### Computed maximum atomic spin moment, density and mean nearest-neighbour distance of selected crystals that contain silicon

The data set contains 8 crystals that contain silicon. For each, the maximum atomic spin moment, density and mean nearest-neighbour distance were calculated with PBEsol, using VASP.

| crystal | structure | max. spin moment of an atom (μB) | density (g/cm³) | mean nearest-neighbour distance (Å) |
|---|---|---|---|---|
| Co5Si3Ge2 | P2/m | 0.467 | 7.864 | 2.3816 |
| Ta2NbCo3SiGe2 | Amm2 | 0.338 | 10.997 | 2.4359 |
| V2CoNiSi2 | P-4m2 | 0.095 | 5.858 | 2.3155 |
| PrMnCoSi2 | I-4m2 | 0.577 | 6.987 | 2.4287 |
| Ba3EuSi8 | Cmmm | 6.520 | 4.669 | 2.6812 |
| LaCoCuSi2 | I-4m2 | 0.528 | 6.537 | 2.5068 |
| PrZn3Si2 | P6/mmm | 1.946 | 6.429 | 2.6471 |
| VCo4Si | Pmc2_1 | 0.429 | 8.291 | 2.3294 |

The maximum atomic spin moment ranges from 0.095 μB for V2CoNiSi2 to 6.520 μB for Ba3EuSi8. A larger mean nearest-neighbour distance goes, for most of the crystals, with a larger maximum atomic spin moment. The tendency does not hold for Ta2NbCo3SiGe2 and Co5Si3Ge2. Although the mean nearest-neighbour distance of Ta2NbCo3SiGe2 is larger (2.4359 Å compared with 2.3816 Å), its maximum atomic spin moment, 0.338 μB, is smaller than that of Co5Si3Ge2, 0.467 μB.